Formation energy and volume per atom for a set of crystals of space group P3m1 that contain nitrogen

We calculate the formation energy and volume per atom of 10 crystals of space group P3m1 that contain nitrogen with PBE, using GPAW 26.7.0, and collect the values in the table below.

| crystal | formation energy (eV/atom) | volume per atom (Å³) |
|---|---|---|
| NbAlW3N5 | −0.400 | 10.2 |
| Ta2Nb4C3N3 | −0.852 | 10.9 |
| ZrHfWN3 | −1.082 | 11.3 |
| Zr2Nb4C3N3 | −0.989 | 11.4 |
| GaInN2 | −0.087 | 14.0 |
| Sc3GaIn2N6 | −0.847 | 14.5 |
| AlGa3P2N2 | −0.288 | 16.1 |
| AlGaSbN | 0.079 | 19.6 |
| In3P2N | 0.013 | 22.7 |
| ZrHgSbN | 0.158 | 26.9 |

Crystals with a larger volume per atom tend to have a higher formation energy as well, though the relation is not strict. The tendency does not hold for Zr2Nb4C3N3 and NbAlW3N5. With 11.4 Å³ against 10.2 Å³, Zr2Nb4C3N3 has the larger volume per atom, yet its formation energy is lower: −0.989 eV/atom against −0.400 eV/atom. ZrHgSbN has the largest volume per atom in the table, 26.9 Å³, and NbAlW3N5 has the smallest, 10.2 Å³. For the crystals that contain niobium, 3 in number, the mean volume per atom is 10.8 Å³, while the remaining crystals average 17.9 Å³.